# Calculated maximum zone-centre phonon frequency without LO shift, density of states near the Fermi level, volume per atom and basal-plane product of resistivity and mean free path: crystals that contain cobalt

What the table holds is the maximum zone-centre phonon frequency without LO shift, density of states near the Fermi level, volume per atom and basal-plane product of resistivity and mean free path of 10 crystals that contain cobalt, and every value comes from a PBEsol calculation run in the unnamed code.

\begin{tabular}{lrrrr}
\hline
crystal & max. phonon at Γ, no LO shift (cm⁻¹) & DOS within 0.2 eV of the Fermi level (states/eV per atom) & volume per atom (Å³) & basal-plane product of resistivity and mean free path (×10⁻¹⁶ Ω m²) \\
\hline
CoAuSn2 (P-3m1) & 232 & 0.56 & 18.96 & 7.9 \\
TaCo2Ir (P4/mmm) & 246 & 0.79 & 12.69 & 11.0 \\
NbCo2Rh (P4/mmm) & 251 & 0.86 & 12.49 & 9.3 \\
TiCoIr2 (P4mm) & 277 & 1.07 & 13.52 & 8.3 \\
NbAlCoCu (P4mm) & 330 & 0.62 & 13.02 & 8.8 \\
NbAlCoRh (P4mm) & 345 & 0.65 & 13.36 & 8.6 \\
AlCo2W (P4/mmm) & 360 & 0.45 & 11.93 & 11.9 \\
TiAl2Co (P4/mmm) & 362 & 0.76 & 13.48 & 9.6 \\
Al3CoCu (P3m1) & 386 & 0.27 & 13.82 & 13.0 \\
LaCo2B2 (I4/mmm) & 614 & 0.43 & 12.82 & 16.0 \\
\hline
\end{tabular}

Most of the time, the crystal with the larger basal-plane product of resistivity and mean free path is also the one with the higher maximum zone-centre phonon frequency without LO shift. Not every pair fits. With 11.0 ×10⁻¹⁶ Ω m², TaCo2Ir has a larger basal-plane product of resistivity and mean free path than NbAlCoRh (8.6 ×10⁻¹⁶ Ω m²), and still its maximum zone-centre phonon frequency without LO shift of 246 cm⁻¹ is lower than that of NbAlCoRh, 345 cm⁻¹. If we look down the basal-plane product of resistivity and mean free path column, LaCo2B2 has the largest basal-plane product of resistivity and mean free path, 16.0 ×10⁻¹⁶ Ω m², while CoAuSn2 has the smallest basal-plane product of resistivity and mean free path, 7.9 ×10⁻¹⁶ Ω m².